## Point defects in crystals that contain oxygen compared by change in volume per atom, maximum gap near the Fermi level and distance to the site's neighbours

We start from 6 point defects in crystals that contain oxygen. For each of them the table gives the change in volume per atom, maximum gap near the Fermi level and distance to the site's neighbours, calculated at the RPBE level with SIESTA.

| crystal | crystal structure | defect | change in volume (%) | max. gap near the Fermi level (eV) | mean distance to neighbours (Å) |
|---|---|---|---|---|---|
| LiAuO | I4/mmm | 12.5% Pb | 7.12 | 0.908 | 2.6161 |
| Zr3HfO8 | Pmm2 | Bi-doped, cell of 24 atoms | 3.68 | 3.261 | 2.2755 |
| SnO2 | P4_2/mnm | Bi-doped, cell of 24 atoms | 3.49 | 0.575 | 2.2490 |
| Na6PbO5 | I4mm | 16.7% Cd | 5.56 | 1.149 | 2.2485 |
| Cu2S3O12 | R-3 | Zn-doped, cell of 34 atoms | −0.05 | 4.797 | 2.1439 |
| Ba2Zr7O16 | R-3 | Ta-doped, cell of 25 atoms | −1.33 | 3.687 | 2.0449 |

- No crystal in the table exceeds LiAuO with 12.5% Pb in distance to the site's neighbours (2.6161 Å), and none falls below Ta-doped Ba2Zr7O16 (2.0449 Å).
- Crystals with a larger change in volume per atom mostly have a larger distance to the site's neighbours as well, although this is a tendency rather than a strict rule.
- A counterexample is found in Na6PbO5 with 16.7% Cd and Bi-doped Zr3HfO8: 5.56 % against 3.68 % in change in volume per atom, so Na6PbO5 with 16.7% Cd has the larger change in volume per atom, but 2.2485 Å against 2.2755 Å in distance to the site's neighbours, so its distance to the site's neighbours is smaller.